Minimum optical phonon frequency, volume per atom and maximum zone-centre phonon frequency without LO shift for a set of crystals that contain iron

The following table presents calculated values of the minimum optical phonon frequency, volume per atom and maximum zone-centre phonon frequency without LO shift for 11 crystals that contain iron. The calculations were performed in MACE 0.3.16 with MACE-MPA-0. Unlike the other columns, the mean atomic mass is not calculated but is determined by the formula alone.

```json
[
  {"crystal": "Fe2CuAuP2 (P-4m2)", "mean atomic mass (u)": 72.4, "min. optical phonon at Γ (cm⁻¹)": -100.73, "volume per atom (Å³)": 13.931, "max. phonon at Γ, no LO shift (cm⁻¹)": 306.10},
  {"crystal": "FeRuBi2O6 (C2/m)", "mean atomic mass (u)": 67.1, "min. optical phonon at Γ (cm⁻¹)": -189.30, "volume per atom (Å³)": 13.070, "max. phonon at Γ, no LO shift (cm⁻¹)": 576.45},
  {"crystal": "Fe3Pt (P4/mmm)", "mean atomic mass (u)": 90.7, "min. optical phonon at Γ (cm⁻¹)": 122.89, "volume per atom (Å³)": 13.067, "max. phonon at Γ, no LO shift (cm⁻¹)": 238.60},
  {"crystal": "Fe3Pd (Immm)", "mean atomic mass (u)": 68.5, "min. optical phonon at Γ (cm⁻¹)": 107.55, "volume per atom (Å³)": 12.985, "max. phonon at Γ, no LO shift (cm⁻¹)": 242.78},
  {"crystal": "Fe3Rh (Fm-3m)", "mean atomic mass (u)": 67.6, "min. optical phonon at Γ (cm⁻¹)": 187.48, "volume per atom (Å³)": 12.819, "max. phonon at Γ, no LO shift (cm⁻¹)": 222.95},
  {"crystal": "Fe5Cu3 (I4/mmm)", "mean atomic mass (u)": 58.7, "min. optical phonon at Γ (cm⁻¹)": 115.41, "volume per atom (Å³)": 11.952, "max. phonon at Γ, no LO shift (cm⁻¹)": 264.36},
  {"crystal": "La2AlFeO6 (I4/m)", "mean atomic mass (u)": 45.7, "min. optical phonon at Γ (cm⁻¹)": -109.80, "volume per atom (Å³)": 11.809, "max. phonon at Γ, no LO shift (cm⁻¹)": 583.66},
  {"crystal": "FeCo2Ni4Pd (P-4m2)", "mean atomic mass (u)": 64.4, "min. optical phonon at Γ (cm⁻¹)": 128.80, "volume per atom (Å³)": 11.714, "max. phonon at Γ, no LO shift (cm⁻¹)": 241.44},
  {"crystal": "FeCoNi (P2/m)", "mean atomic mass (u)": 57.8, "min. optical phonon at Γ (cm⁻¹)": 80.49, "volume per atom (Å³)": 11.353, "max. phonon at Γ, no LO shift (cm⁻¹)": 257.52},
  {"crystal": "Fe3Co3Ni4 (P4mm)", "mean atomic mass (u)": 57.9, "min. optical phonon at Γ (cm⁻¹)": 65.62, "volume per atom (Å³)": 11.246, "max. phonon at Γ, no LO shift (cm⁻¹)": 253.88},
  {"crystal": "Fe3ReN (Pm-3m)", "mean atomic mass (u)": 73.6, "min. optical phonon at Γ (cm⁻¹)": 17.19, "volume per atom (Å³)": 10.605, "max. phonon at Γ, no LO shift (cm⁻¹)": 443.02}
]
```

A tendency can be observed for the maximum zone-centre phonon frequency without LO shift to be lower in crystals whose minimum optical phonon frequency is higher, though not without exceptions. Fe5Cu3 departs from this tendency: its minimum optical phonon frequency is higher than that of Fe3Co3Ni4 (115.41 cm⁻¹ against 65.62 cm⁻¹), yet its maximum zone-centre phonon frequency without LO shift is higher (264.36 cm⁻¹ against 253.88 cm⁻¹). The highest minimum optical phonon frequency in the table belongs to Fe3Rh, at 187.48 cm⁻¹, while the lowest is that of FeRuBi2O6, at -189.30 cm⁻¹.

Where a frequency in this table is listed as negative, it represents an imaginary mode. Such a mode implies that the structure cannot be stable in its present form.